**Mean nearest-neighbour distance and work function computed for films with (110) faces**

Here are 9 films with (110) faces. For each I give the mean nearest-neighbour distance and work function as I calculated them at the PBEsol level with VASP.

```
crystal          crystal structure                    film  mean nearest-neighbour distance (Å)  work function (eV)
W(110)                         bcc                  11.2 Å                                 2.68                4.86
SnSe(110)                rock salt                  14.7 Å                                 2.86                4.15
CaCd(110)                CsCl type                   8.0 Å                                 3.21                3.25
LaPbSe2(110)                     –  8 Å, Pb at the surface                                 2.96                3.68
Al4Cu(110)                    Immm                   9.0 Å                                 2.68                3.99
TaAs2(110)                    C2/m                   9.3 Å                                 2.59                5.08
CdAgPt2Pb2(110)                  –  9 Å, Ag at the surface                                 2.74                4.49
FeCo2Pt(110)                  Pmmm                   6.3 Å                                 2.45                5.20
FeNi(110)                   P4/mmm                   5.2 Å                                 2.44                4.81
```

The spread in work function is set by FeCo2Pt(110), at 5.20 eV, and CaCd(110), at 3.25 eV. As far as I can see, work function tends to drop as mean nearest-neighbour distance rises in this set. One case that goes against this is TaAs2(110) and FeNi(110): TaAs2(110) has the larger mean nearest-neighbour distance of the two (2.59 Å against 2.44 Å), yet its work function of 5.08 eV is larger than the 4.81 eV of FeNi(110).